### Calculated values of substitution energy and gap between filled and empty levels for silver-doped crystals

The table collects the calculated substitution energy and gap between filled and empty levels of 9 silver-doped crystals, obtained with HSE06 as implemented in the unnamed plane-wave code.

\begin{tabular}{lrrrr}
\hline
crystal & crystal structure & defect & substitution energy (eV) & gap between filled and empty levels (eV) \\
\hline
InCuTe2 & I-42d & Ag-doped, cell of 32 atoms & 0.127 & 1.025 \\
CuBC4N4 & P-43m & Ag-doped, cell of 40 atoms & 0.806 & 4.779 \\
CdGeAs2 & I-42d & Ag-doped, cell of 40 atoms & 1.282 & 0.000 \\
CdSnP2 & I-42d & Ag-doped, cell of 32 atoms & 1.598 & 0.000 \\
Zn4CdTe4Se & Imm2 & Ag-doped, cell of 50 atoms & 1.809 & 0.000 \\
In2S3 & R-3c & Ag-doped, cell of 40 atoms & 3.301 & 0.791 \\
MgWO4 & P2/c & Ag-doped, cell of 24 atoms & 7.001 & 1.405 \\
SrTiO3 & I4/mcm & Ag-doped, cell of 40 atoms & 12.941 & 0.000 \\
Ta2O5 & C2/c & Ag-doped, cell of 28 atoms & 14.918 & 1.643 \\
\hline
\end{tabular}

When the crystals are compared by substitution energy, no consistent pattern in the gap between filled and empty levels emerges. A mean gap between filled and empty levels of 0.000 eV is obtained for the 3 crystals that contain cadmium, and one of 1.607 eV for the rest. All defects considered are neutral. Their energies are given for atoms exchanged with the pure elements.